**Calculated densities of states near the Fermi level for crystals that contain bismuth**

For 10 crystals that contain bismuth, the table reports the densities of states near the Fermi level, computed at the PBE level in CP2K. Prior to these calculations, all structures had been relaxed using PBEsol. The column of mean atomic mass is computed from composition, not from the calculations.

```
crystal                mean atomic mass (u)  DOS within 0.2 eV of the Fermi level (states/eV per atom)
BaNbMnBi2 (I-4m2)                    140.63                                                      0.552
ZrRuBi (P-62m)                       133.76                                                      0.658
Bi2TeO2 (I4/mmm)                     115.51                                                      0.039
NaYBi (I4/mmm)                       106.96                                                      0.631
MgNiBi (half-Heusler)                 97.33                                                      0.484
RuBiO3 (R3c)                          71.61                                                      0.598
CaTiPbBiO6 (F-43m)                    60.01                                                      0.193
KLaZrBiO6 (F-43m)                     57.42                                                      0.209
LaFe2BiO6 (P4/mmm)                    55.56                                                      0.495
LaTi2BiO6 (P4/mmm)                    53.96                                                      0.598
```

The density of states near the Fermi level does not follow the mean atomic mass in any evident way within this set.